We calculated the transverse speed of sound and lattice parameter c of 16 crystals with the wurtzite structure with PBE, using Quantum ESPRESSO 7.5, and collected the results in the table below.

```
crystal	transverse speed of sound (km/s)	c (Å)
BN	10.527	4.224
BP	7.429	5.304
AlN	6.166	5.024
GaN	4.195	5.242
GaP	3.540	6.393
LiF	3.247	4.892
SiSn	2.913	7.031
ZnS	2.846	6.301
InN	2.835	5.778
GaAs	2.808	6.684
ZnSe	2.284	6.642
GaSb	2.279	7.212
MgSe	2.224	6.863
InAs	2.140	7.158
CdTe	1.538	7.674
HgSe	1.329	7.246
```

Crystals with a higher transverse speed of sound tend to have a smaller lattice parameter c. Compare BP and LiF. The transverse speed of sound is 7.429 km/s for BP and 3.247 km/s for LiF, so BP has the higher transverse speed of sound. Still, its lattice parameter c of 5.304 Å is larger than the 4.892 Å of LiF. The range of transverse speed of sound runs from 1.329 km/s for HgSe up to 10.527 km/s for BN. Here is a series in which a single element moves down its group: GaN 4.195 km/s, GaP 3.540 km/s, GaAs 2.808 km/s, GaSb 2.279 km/s. The transverse speed of sound goes down at every step. Crystals that contain nitrogen (4 of them) average 5.931 km/s in transverse speed of sound, against 2.881 km/s for the remainder.